**Calculated maximum lasting d-shell moment and maximum instantaneous d-shell moment of crystals of three elements**

In the table below are the maximum lasting d-shell moment and maximum instantaneous d-shell moment of 13 crystals of three elements. These values were not taken from elsewhere but calculated by us with PBEsol+DMFT in w2dynamics. The geometries entering these calculations come from an earlier relaxation with r2SCAN. DMFT describes the paramagnet at 600 K. The mean atomic mass in the table is not a result of the calculations but follows directly from the formula.

```
crystal              mean atomic mass (u)  max. lasting moment of a d shell (μB)  max. instantaneous moment of a d shell (μB)
K2PdCl4 (P4/mmm)                    46.63                                   0.01                                        0.806
TaWMo4 (Cmmm)                      124.77                                   0.05                                        1.735
AlCo2Ge2 (P-3m1)                    58.02                                   0.06                                        1.318
Nb2Al3Ir (P6_3/mmc)                 76.50                                   0.09                                        1.746
HfMoSi (Fmmm)                      100.84                                   0.12                                        1.777
NbAl10W (P312)                      45.55                                   0.17                                        1.752
Ga2Co3Ge2 (Immm)                    65.93                                   0.21                                        1.373
Hf5TiSi4 (P4/m)                    105.27                                   0.34                                        1.640
Mo3PbO8 (Immm)                      51.92                                   0.84                                        1.772
TiVN2 (P4/mmm)                      31.71                                   1.28                                        2.101
Y2Ru2O7 (Fd-3m)                     44.72                                   1.68                                        2.080
MnCo5Pd2 (I4/mmm)                   70.31                                   3.68                                        3.807
SrMn3O4 (P4/mmm)                    39.55                                   4.75                                        4.774
```

Of all the entries, SrMn3O4 shows the largest maximum instantaneous d-shell moment, namely 4.774 μB, and K2PdCl4 the smallest, namely 0.806 μB. As the maximum instantaneous d-shell moment becomes larger, the maximum lasting d-shell moment generally becomes larger as well, though a few crystals may depart from this pattern. The comparison between Nb2Al3Ir and Ga2Co3Ge2 runs the other way. Although the maximum instantaneous d-shell moment of Nb2Al3Ir is larger, at 1.746 μB against 1.373 μB, its maximum lasting d-shell moment is smaller, at 0.09 μB against 0.21 μB.